**Point defects in crystals that contain yttrium: gap between filled and empty levels and defect formation energy**

For 8 point defects in crystals that contain yttrium, the table gives the gap between filled and empty levels and defect formation energy as calculated with r2SCAN in GPAW.

```
crystal   crystal structure                                              defect  gap between filled and empty levels (eV)  defect formation energy (eV)
YNbO4                  P2_1                        Nb vacancy, cell of 23 atoms                                       1.8                         15.02
YTaO4                 I-4m2  O vacancy (next to 1 Ta and 2 Y), cell of 29 atoms                                       0.0                          6.77
YScSi2O7                 C2           O vacancy (site 2 of 4), cell of 32 atoms                                       3.2                          6.37
YH2Cl                P6/mmm                        Cl vacancy, cell of 31 atoms                                       0.0                          4.79
YPtBi          half-Heusler                   Bi interstitial, cell of 25 atoms                                       0.0                          4.39
YAuSn          half-Heusler                 Sn-on-Au antisite, cell of 24 atoms                                       0.0                          3.37
Y2TaNbO8                 C2                    H interstitial, cell of 25 atoms                                       0.6                          1.76
YScAl2N4               P2/m                  Al-on-Y antisite, cell of 32 atoms                                       1.4                          0.85
```

The 4 crystals that contain oxygen have a mean gap between filled and empty levels of 1.4 eV, the others one of 0.3 eV. Across the table, gap between filled and empty levels and defect formation energy vary without a clear pattern between them. The defect energies assume neutral defects and atoms exchanged with the pure elements.